### Calculated bulk modulus and density for crystals that contain arsenic

We use SIESTA 5.4.2 with PBEsol to calculate the bulk modulus and density of 12 crystals that contain arsenic. The table shows the results. The formula of each crystal fixes its mean atomic mass, so this column is not a result of the calculations. Some of these crystals exist only on paper, and calculations like these do not reveal whether all of them can be made.

```
crystal     structure  mean atomic mass (u)  bulk modulus (GPa)  density (g/cm³)
AlAs        NiAs type                 50.95                88.8              4.6
YAs         rock salt                 81.91                84.8              5.7
In2AsN          P-4m2                 79.64                80.8              6.1
Al3AsP2          P3m1                 36.30                79.3              2.8
AlGa2As2P        Imm2                 57.87                73.7              4.3
Ga3SbAsP         P3m1                 72.80                64.8              5.0
AlInAs2         P-4m2                 72.91                64.3              4.7
AlGa2SbAs2       P3m1                 73.01                62.0              4.8
GaInAs2           R3m                 83.60                59.9              5.3
CdSnAs2         I-42d                 95.24                56.7              5.5
Mg6As3P          R-3m                 40.16                53.4              2.9
In5Sb3As2       I-4m2                108.92                46.6              5.6
```

- Crystals with a higher mean atomic mass tend to have a higher density as well.
- CdSnAs2 does not follow this trend. Its mean atomic mass is higher than that of In2AsN (95.24 u against 79.64 u), but its density is lower (5.5 g/cm³ against 6.1 g/cm³).
- The atoms of CdSnAs2 are heavier, yet CdSnAs2 is less dense than In2AsN. The reason is that they take up more room, 28.53 Å³ per atom against 21.63 Å³. Since density is the mean atomic mass divided by the volume per atom, the extra volume outweighs the extra mass.
- At 6.1 g/cm³, the density of In2AsN is the highest density in the table. The lowest density belongs to Al3AsP2, with 2.8 g/cm³.
- If we split the table, the 4 crystals that contain phosphorus reach a mean density of 3.8 g/cm³, and the rest reach 5.3 g/cm³.